We calculated the volume per atom, band gap and density of 7 crystals that contain chlorine with PBE. The calculations used VASP 6.6.1. The table gives the results. The column for mean atomic mass is derived from the formula rather than calculated.

```json
[
  {"crystal": "Li4Cl3F", "structure": "Pm-3m", "volume per atom (Å³)": 15.21, "mean atomic mass (u)": 19, "band gap (eV)": 5.940, "density (g/cm³)": 2.09},
  {"crystal": "DyY2ClO4", "structure": "P4/mmm", "volume per atom (Å³)": 17.28, "mean atomic mass (u)": 55, "band gap (eV)": 0.296, "density (g/cm³)": 5.28},
  {"crystal": "KClO3", "structure": "R3m", "volume per atom (Å³)": 17.97, "mean atomic mass (u)": 25, "band gap (eV)": 5.247, "density (g/cm³)": 2.26},
  {"crystal": "Ag2BrCl", "structure": "P4/nmm", "volume per atom (Å³)": 23.54, "mean atomic mass (u)": 83, "band gap (eV)": 0.720, "density (g/cm³)": 5.84},
  {"crystal": "BaHfSiCl", "structure": "R3m", "volume per atom (Å³)": 27.04, "mean atomic mass (u)": 95, "band gap (eV)": 0.000, "density (g/cm³)": 5.82},
  {"crystal": "CsCu2Cl3", "structure": "Cmcm", "volume per atom (Å³)": 28.49, "mean atomic mass (u)": 61, "band gap (eV)": 1.904, "density (g/cm³)": 3.56},
  {"crystal": "RbCl", "structure": "CsCl type", "volume per atom (Å³)": 32.00, "mean atomic mass (u)": 60, "band gap (eV)": 4.758, "density (g/cm³)": 3.14}
]
```

In most cases, a higher density goes with a smaller band gap. Ag2BrCl and DyY2ClO4 go against this trend. The density of Ag2BrCl is higher (5.84 g/cm³ against 5.28 g/cm³). Yet its band gap is larger: 0.720 eV against 0.296 eV. For band gap, Li4Cl3F stands at the top with 5.940 eV. BaHfSiCl stands at the bottom with 0.000 eV.

With PBE, calculated band gaps usually fall below measured values.